Listed here are 8 crystals of three elements with their band gaps, calculated at the vdW-DF-C09 level using SIESTA. All structures had first been relaxed using PBEsol. The mean atomic mass in the table is not a result of the calculations but follows from the chemical formula.

```
crystal	structure	mean atomic mass (u)	band gap (eV)
Si5GeN8	I-4	23.22	3.52
ZrHfO4	I4_1/a	55.62	4.21
KLaS2	R-3m	60.53	2.46
CoNi2Cu3	Cm	61.16	0.00
CdSnP2	R3m	73.27	0.00
CsPbF3	cubic perovskite	79.42	2.68
BaPtP	P2_13	121.13	0.00
Pt2SiGe	Pmma	122.72	0.00
```

As a tendency, the mean atomic mass and the band gap run in opposite directions: the crystals whose mean atomic mass is higher mostly have a band gap that is smaller. Compared with CoNi2Cu3, CsPbF3 has a higher mean atomic mass, 79.42 u against 61.16 u. Its band gap, however, is larger: 2.68 eV for CsPbF3 and 0.00 eV for CoNi2Cu3. The mean atomic mass does not separate KLaS2 and CoNi2Cu3 (60.53 u against 61.16 u), but the band gap does, at 2.46 eV and 0.00 eV.